Density, Young's modulus and bulk modulus across crystals of space group I-42m

The numbers below are calculated, not measured: density, Young's modulus and bulk modulus for 12 crystals of space group I-42m, obtained with PET-OMAD-S in UPET.

| crystal | density (g/cm³) | Young's modulus (GPa) | bulk modulus (GPa) |
|---|---|---|---|
| Ga4AsP3 | 4.5 | 107.79 | 73.66 |
| Al4AsP3 | 2.7 | 104.40 | 78.53 |
| Ga3InP4 | 4.4 | 99.09 | 74.82 |
| In4AsP3 | 5.0 | 77.78 | 61.92 |
| In4SbP3 | 5.1 | 71.61 | 57.12 |
| Li4CuAg3S4 | 4.6 | 57.20 | 62.71 |
| ZrZnCu2S4 | 4.4 | 52.09 | 82.23 |
| MgAg2SnS4 | 4.4 | 47.76 | 56.81 |
| GaCd2AgSe4 | 5.7 | 46.69 | 53.28 |
| CdAg2GeSe4 | 5.8 | 39.67 | 53.57 |
| Mg2GaAgTe4 | 4.8 | 38.86 | 38.82 |
| ZnTl2GeSe4 | 7.1 | 37.30 | 31.11 |

The density ranges from 2.7 g/cm³ for Al4AsP3 up to 7.1 g/cm³ for ZnTl2GeSe4. There is a general tendency for the bulk modulus to be lower when the density is higher, but it is a tendency, not a strict rule. Compare Li4CuAg3S4 with MgAg2SnS4. Although Li4CuAg3S4 has the higher density, 4.6 g/cm³ against 4.4 g/cm³, its bulk modulus of 62.71 GPa is higher than that of MgAg2SnS4, 56.81 GPa. Averaged over the 3 crystals that contain selenium, the density comes to 6.2 g/cm³, compared with 4.4 g/cm³ for the remaining ones. The density climbs step by step along Al4AsP3 2.7 g/cm³, Ga4AsP3 4.5 g/cm³, In4AsP3 5.0 g/cm³, where only one element changes down a single group. Whether every one of these crystals can be made is a separate question that these calculations do not answer. Some exist only on paper.